For 13 crystals that contain selenium, we calculated the density and band gap with r2SCAN as implemented in VASP. Unlike the other columns, the mean atomic mass was not calculated but taken from the formula.

```
crystal,structure,density (g/cm³),mean atomic mass (u),band gap (eV)
Mg5TeSe4,I4/m,4.34,56.50,2.061
GeSnSeS3,Ima2,4.49,61.08,0.382
Mg3Hg2Se5,I-4m2,5.24,86.90,0.969
Cd4TeSe3,P-43m,5.55,101.77,0.936
Cd2TeSe,F-43m,5.59,107.85,0.703
Cd4Te3Se,I-42m,5.64,113.93,1.065
CdPb2Te2Se,P3m1,5.93,143.50,1.105
TeSe3,Cmmm,6.11,91.13,0.000
MgSn2Pb3Se6,P3m1,6.89,113.10,0.203
ScTaPb2Se6,Fm-3m,6.91,111.41,0.000
SnPbTeSe,P4/mmm,7.12,133.12,0.000
Ta4InTe4Se4,F-43m,8.03,128.07,0.000
Au4TeSe5,I4/m,10.19,131.03,0.000
```

A larger band gap generally goes with a lower density, although not in every case. The tendency does not hold for CdPb2Te2Se and GeSnSeS3. Although CdPb2Te2Se has a larger band gap, 1.105 eV compared with 0.382 eV, its density of 5.93 g/cm³ is higher than the 4.49 g/cm³ of GeSnSeS3.